For 20 crystals of two elements, the shortest interatomic distances were calculated with PBEsol, using the unnamed code, and are collected in the table that follows. The column of mean atomic masses is derived from the formulas and not from the calculations.

| crystal | structure | mean atomic mass (u) | shortest distance (Å) |
|---|---|---|---|
| B4C | Cm | 11 | 1.43 |
| CrO3 | ReO3 type | 25 | 1.78 |
| TiS | CsCl type | 40 | 2.61 |
| FeS2 | Pnnm | 40 | 2.19 |
| NbSi2 | P6_222 | 50 | 2.56 |
| VSe | wurtzite | 65 | 2.46 |
| TaAl3 | I4/mmm | 65 | 2.71 |
| RhSi | P2_1/c | 65 | 2.40 |
| Cu3Ge | Pmmn | 66 | 2.55 |
| Sc2In | P6_3/mmc | 68 | 2.88 |
| CrSe2 | Fm-3m | 70 | 2.63 |
| InP | zinc blende | 73 | 2.54 |
| LaN | CsCl type | 76 | 2.71 |
| Zr2Ni | I4/mcm | 80 | 2.57 |
| MnPd | P4/mmm | 81 | 2.67 |
| RhGe | Pnma | 88 | 2.46 |
| TiAu | CsCl type | 122 | 2.79 |
| LaSb | rock salt | 130 | 3.23 |
| Sn2Pt | Fm-3m | 144 | 2.79 |
| SnPt3 | Cu3Au type | 176 | 2.83 |

A larger shortest interatomic distance is generally accompanied by a higher mean atomic mass in this table. Consider, as a counterexample, TaAl3 and RhGe. The shortest interatomic distance is 2.71 Å for TaAl3 and 2.46 Å for RhGe, whereas the mean atomic mass is 65 u and 88 u, so the mean atomic mass of TaAl3 is lower despite its larger shortest interatomic distance. For Sc2In and SnPt3, the shortest interatomic distances are nearly equal (2.88 Å, 2.83 Å), whereas the mean atomic masses, 68 u and 176 u, differ markedly.